# Calculated minimum direct gaps of crystals of two elements

For 9 crystals of two elements, the minimum direct gaps were calculated with PBE+D3, using CP2K 2026.2. The results are gathered in the table below. These calculations start from structures that had been relaxed with LDA, not with the method used for the values themselves. We should keep in mind that the mean atomic mass is taken from the formula. It is not a calculated result.

\begin{tabular}{lrrr}
\hline
crystal & structure & mean atomic mass (u) & minimum direct gap (eV) \\
\hline
SiO2 & P4\_32\_12 & 20.03 & 5.731 \\
Si3N4 & P31c & 20.04 & 4.877 \\
Ge3N4 & P31c & 39.13 & 2.554 \\
GeSe2 & Fdd2 & 76.86 & 1.460 \\
Sn3N4 & P31c & 58.88 & 0.640 \\
Ba3Sn2 & P4\_32\_12 & 129.88 & 0.590 \\
Ba3Pb2 & P4\_32\_12 & 165.28 & 0.559 \\
Ba3Si2 & P4\_32\_12 & 93.63 & 0.537 \\
GaSb & wurtzite & 95.74 & 0.192 \\
\hline
\end{tabular}

Among the crystals in the table, SiO2 has the largest minimum direct gap (5.731 eV), and GaSb has the smallest minimum direct gap (0.192 eV). There is a tendency in the table for the minimum direct gap to be smaller where the mean atomic mass is higher. Ba3Sn2 and Ba3Si2 are one example that goes against this tendency. Ba3Sn2 has the higher mean atomic mass (129.88 u against 93.63 u), but its minimum direct gap is larger: 0.590 eV against 0.537 eV. The same kind of exception appears for Ba3Pb2 and GaSb. Although the mean atomic mass of Ba3Pb2 (165.28 u) is higher than that of GaSb (95.74 u), the minimum direct gap of Ba3Pb2 (0.559 eV) is larger than that of GaSb (0.192 eV). A clear trend appears in Si3N4 4.877 eV, Ge3N4 2.554 eV, Sn3N4 0.640 eV, where only one element changes down a group: the minimum direct gap decreases from each crystal to the next.